The following table presents calculated values of the mean nearest-neighbour distance and density for 13 crystals that contain tellurium. The calculations were performed in VASP with PBEsol.

```
crystal             mean nearest-neighbour distance (Å)  density (g/cm³)
Hf4Te3SeS4 (R3m)                                   2.62             7.00
LaCuTeO (P4/nmm)                                   2.50             7.32
NiPt2Te3 (C2/m)                                    2.53            10.72
Te5Se3 (I4/mmm)                                    2.96             6.58
K2LaYTe4 (C2/m)                                    3.19             4.71
Zn6Te3Se2S (P31m)                                  2.44             5.44
Sn6Te5Se (P2/m)                                    3.08             6.53
Mg2AlAuTe4 (I-42m)                                 2.68             5.19
Al2TeC (R3m)                                       2.14             4.23
Hg5Te4S (R3m)                                      2.74             7.85
Pb3Te2Se (Immm)                                    3.12             8.33
MgAg2SnTe4 (I-4)                                   2.75             5.53
Fe2TeC (Pmc2_1)                                    2.03             8.53
```

There is no evident relation in this table between the mean nearest-neighbour distance of a crystal and its density.